Calculated band gap, density of states near the Fermi level, volume per atom and formation energy for crystals that contain sulfur

The following 9 crystals that contain sulfur were calculated with PBEsol in VASP, and the table reports their band gap, density of states near the Fermi level, volume per atom and formation energy.

```
crystal            band gap (eV)  DOS within 0.2 eV of the Fermi level (states/eV per atom)  volume per atom (Å³)  formation energy (eV/atom)
GaAgSeS (Pm)                 0.0                                                       0.35                  18.8                      −0.269
MgCu4S5 (I-4)                0.0                                                       0.71                  17.9                      −0.411
Na6CS (R-3m)                 0.0                                                       0.16                  19.4                       0.246
Zn5TeS4 (R-3m)               0.0                                                       0.16                  17.1                      −0.454
CuS (rock salt)              0.0                                                       0.50                  13.9                      −0.157
GaIn3S4 (Cmmm)               0.0                                                       0.34                  21.1                      −0.446
RuPbSO3 (Amm2)               0.0                                                       0.71                  14.5                      −0.701
CoNiS3 (R-3)                 0.0                                                       0.74                  13.9                      −0.457
Y2Mn2S3O3 (P-4m2)            0.0                                                       0.46                  15.6                      −1.755
```

In general, the density of states near the Fermi level falls as the volume per atom rises, though not in every case. The trend does not hold for GaAgSeS and Zn5TeS4. Although the volume per atom of GaAgSeS is larger (18.8 Å³ compared with 17.1 Å³), its density of states near the Fermi level of 0.35 states/eV per atom is higher than the 0.16 states/eV per atom of Zn5TeS4. A second departure is seen for MgCu4S5 relative to Y2Mn2S3O3: the volume per atom of MgCu4S5 is larger, 17.9 Å³ versus 15.6 Å³, whereas its density of states near the Fermi level is higher, 0.71 states/eV per atom versus 0.46 states/eV per atom.